Change in volume per atom and distance to the site's neighbours across point defects in crystals that contain selenium

For 6 point defects in crystals that contain selenium, the change in volume per atom and distance to the site's neighbours given here were computed with N12, using VASP.

```
crystal     crystal structure                                                                 defect  change in volume (%)  mean distance to neighbours (Å)
Cu2ZnSnSe4                I-4                                             Mn-doped, cell of 32 atoms                 -2.40                             2.37
HgSe              zinc blende                                             Al-doped, cell of 32 atoms                 -0.68                             2.42
MgZnSe2                    Cm  Al-doped, +0.8% biaxial strain in the (10-10) plane, cell of 32 atoms                  0.96                             2.45
Cu2HgSnSe4              I-42m                                             Bi-doped, cell of 40 atoms                  1.01                             2.76
Ga2CuAsSe2              I-4m2                                             Sn-doped, cell of 54 atoms                  1.05                             2.53
ZnCd5Se2S4                 Cm                                             Cl-doped, cell of 24 atoms                  2.83                             2.75
```

Crystals with a larger change in volume per atom tend to have a larger distance to the site's neighbours as well, though the trend is not strict. Not every pair follows it, however. For Sn-doped Ga2CuAsSe2 the change in volume per atom is 1.05 % and for Bi-doped Cu2HgSnSe4 it is 1.01 %, so Sn-doped Ga2CuAsSe2 has the larger change in volume per atom, but its distance to the site's neighbours of 2.53 Å is smaller than the 2.76 Å found for Bi-doped Cu2HgSnSe4. The change in volume per atom ranges from -2.40 % for Mn-doped Cu2ZnSnSe4 to 2.83 % for Cl-doped ZnCd5Se2S4.